Table of elastic constant C12, elastic constant C11 and lattice parameter a for crystals of the Cu3Au type

We calculate the elastic constant C12, elastic constant C11 and lattice parameter a of 9 crystals of the Cu3Au type. We use EAM and run the calculations in LAMMPS. The table below shows the results.

```
crystal  C12 (GPa)  C11 (GPa)   a (Å)
MgAg3           78         97  4.1733
NiAg3          103        149  3.9880
CuAg3          105        147  4.0020
FeAg3          113        169  3.9999
FeCu3          119        152  3.6269
TaAg3          124         93  4.0893
AgAu3          144        179  4.0658
FeAu3          162        218  3.9584
FePt3          239        346  3.8185
```

- MgAg3 has the largest lattice parameter a in the table, at 4.1733 Å. FeCu3 has the smallest, at 3.6269 Å.
- Crystals with a higher elastic constant C11 mostly have a smaller lattice parameter a.
- NiAg3 has an elastic constant C11 of 149 GPa and a lattice parameter a of 3.9880 Å. AgAu3 has a higher elastic constant C11, 179 GPa. Its lattice parameter a, 4.0658 Å, is nonetheless larger. This pair goes against the trend.
- Group the crystals. Those that contain silver (6 of them) average 4.0530 Å in lattice parameter a. The remaining ones average 3.8013 Å.
- Go down the group in the series FeCu3 3.6269 Å, FeAg3 3.9999 Å, FeAu3 3.9584 Å. The lattice parameter a goes up and down.